The basal-plane product of resistivity and mean free path, bulk modulus and lattice parameter c of crystals of space group P-3m1

Calculations with PBEsol in the unnamed code give the basal-plane product of resistivity and mean free path, bulk modulus and lattice parameter c of the 8 crystals of space group P-3m1 listed below.

```
crystal,basal-plane product of resistivity and mean free path (×10⁻¹⁶ Ω m²),bulk modulus (GPa),c (Å)
Ti3Al2Mo,38.77,146.67,5.47
Ti3Cu2Mo,10.09,158.41,5.29
Ti3MoGe2,15.18,166.49,5.27
Ti3MoSi2,14.41,174.50,5.21
Sc2ZrN3,13.29,230.56,7.79
Sc2HfN3,12.93,233.36,7.76
Zr3CN2,8.66,256.60,7.95
Ti3CN2,7.82,289.07,7.33
```

As a rule, though not without exceptions, a larger basal-plane product of resistivity and mean free path goes with a lower bulk modulus in this table. Ti3MoSi2 and Ti3Cu2Mo go against the tendency. With 14.41 ×10⁻¹⁶ Ω m² against 10.09 ×10⁻¹⁶ Ω m², the basal-plane product of resistivity and mean free path of Ti3MoSi2 is larger, while its bulk modulus, 174.50 GPa, is higher than that of Ti3Cu2Mo, 158.41 GPa. The largest basal-plane product of resistivity and mean free path belongs to Ti3Al2Mo (38.77 ×10⁻¹⁶ Ω m²), the smallest basal-plane product of resistivity and mean free path to Ti3CN2 (7.82 ×10⁻¹⁶ Ω m²). Averaged over the 4 crystals that contain molybdenum, the basal-plane product of resistivity and mean free path is 19.61 ×10⁻¹⁶ Ω m². For the remaining crystals it is 10.68 ×10⁻¹⁶ Ω m².